Data for crystals that contain aluminium: transverse speed of sound, volume per atom and density

In the table below, 10 crystals that contain aluminium are listed together with their transverse speed of sound, volume per atom and density, which were calculated with PET-OMat-S using UPET. The mean atomic mass in the table is not a result of the calculations but follows from the formula.

```
crystal,structure,transverse speed of sound (km/s),volume per atom (Å³),mean atomic mass (u),density (g/cm³)
AlGa2In3Te4S4,Pm,1.13,27.80,82,4.9
Al2In2SbAs2P,Cmmm,1.91,22.00,73,5.5
Al6PtRh4Ir,P4/mmm,2.51,13.76,80,9.7
Al3Ga3Sb4As2,Pmm2,2.61,27.91,77,4.6
Ti2Al2CoNiRh2,Cmmm,2.88,13.59,59,7.2
Al2SbP,P-4m2,3.21,25.19,52,3.4
TiAlCu,I4mm,3.39,14.55,46,5.3
Al5GaAs3P3,Pmm2,3.62,22.17,44,3.3
Al3Ga3P2N4,Cm,4.48,13.85,34,4.1
Al6GaBP8,P1,4.52,19.56,31,2.6
```

In this set, the transverse speed of sound is highest for Al6GaBP8 and lowest for AlGa2In3Te4S4, with values of 4.52 km/s and 1.13 km/s. As a rule, the crystals with the higher mean atomic mass are those with the lower transverse speed of sound. An exception is found in Al6PtRh4Ir and Al2In2SbAs2P: Al6PtRh4Ir has the higher mean atomic mass of the two (80 u against 73 u), yet its transverse speed of sound is higher than that of Al2In2SbAs2P (2.51 km/s against 1.91 km/s). The mean transverse speed of sound is 3.55 km/s among the 5 crystals that contain phosphorus and 2.50 km/s among those that do not.